For 8 crystals of three elements, mean nearest-neighbour distance, maximum zone-centre phonon frequency without LO shift and density of states near the Fermi level were calculated with optB88-vdW, using CP2K. The table gives the results.

| crystal | structure | mean nearest-neighbour distance (Å) | max. phonon at Γ, no LO shift (cm⁻¹) | DOS within 0.2 eV of the Fermi level (states/eV per atom) |
|---|---|---|---|---|
| Ti3TlC | Pm-3m | 2.31 | 613 | 0.87 |
| Al2TeSe2 | R3m | 2.63 | 339 | 0.20 |
| Ti3Te5Se | R3 | 2.69 | 259 | 0.50 |
| La3InN | Pm-3m | 2.80 | 266 | 0.48 |
| LiRh2As | Heusler | 2.59 | 409 | 0.63 |
| HfTeSe | C2/m | 2.75 | 201 | 0.08 |
| GeSn2C | P-4m2 | 2.41 | 434 | 0.14 |
| ReTeS | P6_3mc | 2.53 | 367 | 0.88 |

Of all entries, Ti3TlC shows the highest maximum zone-centre phonon frequency without LO shift (613 cm⁻¹) and HfTeSe the lowest (201 cm⁻¹). Sorting by mean nearest-neighbour distance brings out an inverse trend. A larger mean nearest-neighbour distance generally means a lower maximum zone-centre phonon frequency without LO shift. Against the trend, La3InN has a larger mean nearest-neighbour distance than Ti3Te5Se, 2.80 Å against 2.69 Å, and a maximum zone-centre phonon frequency without LO shift that is higher, 266 cm⁻¹ against 259 cm⁻¹. Averaged over the 3 crystals that contain selenium, the maximum zone-centre phonon frequency without LO shift comes to 266 cm⁻¹. Over the others it comes to 418 cm⁻¹.